**Calculated mean nearest-neighbour distance, density and formation energy for crystals that contain arsenic**

For this table we calculated the mean nearest-neighbour distance, density and formation energy of 8 crystals that contain arsenic, using PBE as implemented in VASP.

```
crystal,mean nearest-neighbour distance (Å),density (g/cm³),formation energy (eV/atom)
AlGaBAs3 (P3m1),2.290,4.516,-0.08
GaIn6As6P (Imm2),2.626,5.193,-0.24
AlIn7As2P6 (C2),2.536,4.591,-0.27
Ga3In2As5 (R3m),2.525,5.175,-0.28
Mg4ZnCdAs4 (P-4m2),2.664,4.519,-0.38
Al3Ga5As8 (P3m1),2.483,4.513,-0.39
Ga3AsP2 (C222_1),2.402,4.403,-0.39
Al8As3P5 (Pm),2.399,2.833,-0.57
```

Looking at formation energy and density side by side, most crystals with a higher formation energy also show a higher density. The trend does not hold for AlGaBAs3 and Ga3In2As5. AlGaBAs3 has a higher formation energy than Ga3In2As5 (−0.08 eV/atom and −0.28 eV/atom). Its density of 4.516 g/cm³ is still lower than the 5.175 g/cm³ of Ga3In2As5. The density spans from 2.833 g/cm³ for Al8As3P5 up to 5.193 g/cm³ for GaIn6As6P.